Crystals of space group I-42m that contain oxygen: calculated band gap, density of states near the Fermi level, density and formation energy

Using GPAW 26.7.0 with PBEsol, we computed the band gap, density of states near the Fermi level, density and formation energy of 6 crystals of space group I-42m that contain oxygen, and the table reports the results.

```
crystal,band gap (eV),DOS within 0.2 eV of the Fermi level (states/eV per atom),density (g/cm³),formation energy (eV/atom)
KYNb2O6,0.000,0.38,5.534,-2.74
KScNb2O6,0.000,0.60,5.105,-2.63
KNb2BiO6,0.000,0.33,6.907,-2.21
SrCaRu2O6,0.000,0.61,6.122,-1.86
SrRu2PbO6,0.000,0.56,8.234,-1.44
BaRu2PbO6,0.000,0.51,8.624,-1.41
```

The density ranges from 5.105 g/cm³ for KScNb2O6 to 8.624 g/cm³ for BaRu2PbO6. Crystals with a higher density tend to have a higher formation energy as well, although the trend is not strict. Compared with KScNb2O6, KYNb2O6 has a higher density (5.534 g/cm³ versus 5.105 g/cm³) but a formation energy that is lower (-2.74 eV/atom versus -2.63 eV/atom), contrary to the general tendency. Averaged over the 3 crystals that contain niobium, the density is 5.849 g/cm³. For the remaining crystals, the average is 7.660 g/cm³.